# Iodine-doped crystals that contain tellurium: distance to the site's neighbours, maximum gap near the Fermi level and change in volume per atom

For 11 iodine-doped crystals that contain tellurium, distance to the site's neighbours, maximum gap near the Fermi level and change in volume per atom were calculated with PBEsol using the unnamed plane-wave code. The results are tabulated below.

| crystal | crystal structure | defect | mean distance to neighbours (Å) | max. gap near the Fermi level (eV) | change in volume (%) |
|---|---|---|---|---|---|
| TlAgTe | Pnma | I-doped, cell of 24 atoms | 3.1059 | 0.5 | 1.25 |
| MgZn3TeS3 | P3m1 | I-doped, cell of 32 atoms | 2.7750 | 0.7 | 1.53 |
| SrGa2Te2Se2 | Cccm | I-doped, cell of 28 atoms | 2.8446 | 0.8 | 1.35 |
| HgTe | P3_221 | I-doped, +2.25% biaxial strain in the (0001) plane, cell of 24 atoms | 2.9671 | 0.3 | 1.61 |
| Pb2TeSe | R-3m | I-doped, cell of 28 atoms | 3.3459 | 0.5 | 1.92 |
| ZnTe | wurtzite | I-doped, cell of 36 atoms | 2.8413 | 1.2 | 1.50 |
| MnCd3Te4 | Pmm2 | I-doped, cell of 32 atoms | 2.9863 | 0.7 | 0.87 |
| Zn3Te2Se | I-4m2 | I-doped, cell of 30 atoms | 2.8144 | 1.0 | 1.74 |
| Zn5CdTe6 | Cm | I-doped, cell of 24 atoms | 2.8464 | 0.9 | 2.23 |
| Ga2TeS2 | I4_1md | I-doped, cell of 30 atoms | 2.6617 | 1.6 | 1.79 |
| In7Te10 | R32 | I-doped, cell of 34 atoms | 2.8774 | 0.7 | 0.06 |

In most cases, the distance to the site's neighbours decreases as the maximum gap near the Fermi level increases. An exception: the maximum gap near the Fermi level of I-doped Zn5CdTe6 is larger than that of I-doped MgZn3TeS3 (0.9 eV against 0.7 eV), whereas its distance to the site's neighbours is larger (2.8464 Å against 2.7750 Å). The maximum gap near the Fermi level is largest for I-doped Ga2TeS2, at 1.6 eV, and smallest for I-doped HgTe, at 0.3 eV.